**Calculated band gaps of crystals that contain bismuth**

The table lists band gaps for 12 crystals that contain bismuth, calculated with r2SCAN+rVV10 in VASP. Structures used here come from an earlier relaxation with rev-vdW-DF2. Unlike the other columns, the mean atomic mass does not come from the calculations but from the formula.

| crystal | structure | mean atomic mass (u) | band gap (eV) |
|---|---|---|---|
| Ga2BiCl | P-6m2 | 96.0 | 0.000 |
| Ge2BiSb3Te8 | Pm | 124.3 | 0.236 |
| GaInBiN | P3m1 | 101.9 | 0.000 |
| GeBi2Te2S2 | R3m | 115.7 | 0.174 |
| CuBiHN | R3m | 71.9 | 0.272 |
| BiFeO3 | P4mm | 62.6 | 1.599 |
| GeBi2Sb2Se7 | P-3m1 | 107.2 | 0.257 |
| AgBiHN | R3m | 83.0 | 0.620 |
| AgBiNCl | R3m | 91.6 | 0.978 |
| AlBiSb2Te5 | P3m1 | 124.2 | 0.000 |
| AgBiSeCl2 | Cmcm | 93.3 | 1.379 |
| CuBiNCl | R3m | 80.5 | 0.401 |

The data show a tendency for mean atomic mass to decrease as band gap increases: entries with a larger band gap mostly have a lower mean atomic mass. Compared with CuBiHN, AgBiSeCl2 has a larger band gap (1.379 eV against 0.272 eV) but a higher mean atomic mass (93.3 u against 71.9 u), contrary to the tendency. Mean band gap: 0.992 eV for the 3 crystals that contain silver, 0.327 eV for the remaining ones.